### Maximum zone-centre phonon frequency without LO shift, Young's modulus, bulk modulus and minimum optical phonon frequency of crystals of four elements

Calculated values of maximum zone-centre phonon frequency without LO shift, Young's modulus, bulk modulus and minimum optical phonon frequency for 10 crystals of four elements follow. Method: MACE-MPA-0, program: MACE.

| crystal | max. phonon at Γ, no LO shift (cm⁻¹) | Young's modulus (GPa) | bulk modulus (GPa) | min. optical phonon at Γ (cm⁻¹) |
|---|---|---|---|---|
| CaTiCd4Sb4 (P2/m) | 151.49 | 33.0 | 42.9 | 14 |
| Li4In2CoAu (R3m) | 370.13 | 66.7 | 52.2 | 58 |
| EuAlGa2Pt (Imm2) | 274.31 | 82.4 | 68.2 | 65 |
| MnCo3Si3Pb (R3) | 359.79 | 141.2 | 113.7 | 103 |
| GaInB2N4 (P2/m) | 1710.93 | 126.0 | 131.4 | 92 |
| LuScZr2O7 (Imma) | 768.69 | 206.8 | 163.9 | -189 |
| HfAl2PbO6 (P4/mmm) | 840.99 | 255.6 | 169.7 | -188 |
| TiSi2GeO8 (Imm2) | 876.33 | 377.3 | 239.2 | 171 |
| TaVBe2C2 (P-6m2) | 786.60 | 521.6 | 300.5 | 184 |
| NbVCN (Pmm2) | 530.08 | 304.7 | 335.6 | 135 |

The bulk modulus ranges from 42.9 GPa for CaTiCd4Sb4 to 335.6 GPa for NbVCN. As a rule, the entries with higher bulk moduli also show higher Young's moduli. Counterexample: GaInB2N4, bulk modulus 131.4 GPa, Young's modulus 126.0 GPa, against MnCo3Si3Pb, bulk modulus 113.7 GPa, Young's modulus 141.2 GPa. The bulk modulus is higher for GaInB2N4, the Young's modulus lower. Phonon table: negative frequencies stand for imaginary ones. Where they appear, the structure is not stable in this arrangement.